The table collects the calculated degree of spin polarisation near the Fermi level and formation energy of 16 crystals that contain cobalt, obtained with r2SCAN as implemented in VASP 6.6.1.

| crystal | structure | degree of spin polarisation (%) | formation energy (eV/atom) |
|---|---|---|---|
| TaAlCo2 | Heusler | 100.00 | -0.523 |
| In2CoF4 | I4/mmm | 100.00 | -1.875 |
| CoPt | NiAs type | 65.70 | -0.066 |
| MnCo2Pb | Heusler | 25.96 | 0.170 |
| FeCo3 | P4/mmm | 63.34 | -0.023 |
| CoCuPt | I4mm | 43.60 | -0.044 |
| Co4PtGe | P-6m2 | 66.43 | 0.056 |
| MnCoPd6 | P4/mmm | 41.89 | -0.193 |
| Th2CoAu3 | P-6m2 | 26.06 | -0.519 |
| MgCoPI | Pmm2 | 50.86 | -0.356 |
| Al2CoNi | Heusler | 38.69 | -0.640 |
| ZrFeCo | Imma | 15.78 | -0.226 |
| MnInCo2 | Heusler | 56.95 | -0.004 |
| FeCo2Pt | Heusler | 67.73 | -0.117 |
| CoCu | NiAs type | 46.23 | 0.106 |
| Co6NiRu | Pmm2 | 54.20 | 0.059 |

The formation energy and the degree of spin polarisation near the Fermi level do not appear to be related in any systematic way here. Despite almost equal formation energies, -0.523 eV/atom for TaAlCo2 and -0.519 eV/atom for Th2CoAu3, the two differ markedly in degree of spin polarisation near the Fermi level: 100.00 % against 26.06 %.